Crystals of two elements: minimum optical phonon frequency, birefringence and elastic constant C33

Below are 9 crystals of two elements. The columns give their minimum optical phonon frequency, birefringence and elastic constant C33. These values come from PBE+D3(BJ) calculations in VASP. The mean atomic mass is not a calculated result. It follows from the formula.

```
crystal	structure	min. optical phonon at Γ (cm⁻¹)	birefringence, extraordinary less ordinary index	C33 (GPa)	mean atomic mass (u)
TaF5	I4/m	-82.5	-0.009	260	46.0
BiF5	I4/m	96.8	0.051	196	50.7
SiS2	I-42d	126.8	0.045	56	30.7
MgI2	CdI2 type	66.6	-0.115	23	92.7
ScI3	P-31m	51.9	-0.229	22	106.4
AsI3	R-3	43.0	-0.455	22	113.9
CdCl2	CdI2 type	130.4	-0.163	22	61.1
ZnCl2	P4_2/nmc	45.6	-0.076	16	45.4
PI3	R-3	39.5	-0.316	12	102.9
```

The elastic constant C33 ranges from 12 GPa to 260 GPa. The low end is PI3. The high end is TaF5. The elastic constant C33 mostly grows with the birefringence. A few crystals may break this pattern. Compare ZnCl2 with ScI3. The birefringence is higher for ZnCl2, at -0.076 against -0.229. The elastic constant C33 of ZnCl2, 16 GPa, is nevertheless lower than that of ScI3, 22 GPa. Among the crystals here, 4 contain iodine. For these, the elastic constant C33 averages 20 GPa. For all others it averages 110 GPa. Negative entries in the phonon table are imaginary frequencies. Such a frequency shows that the crystal is not stable in the given structure.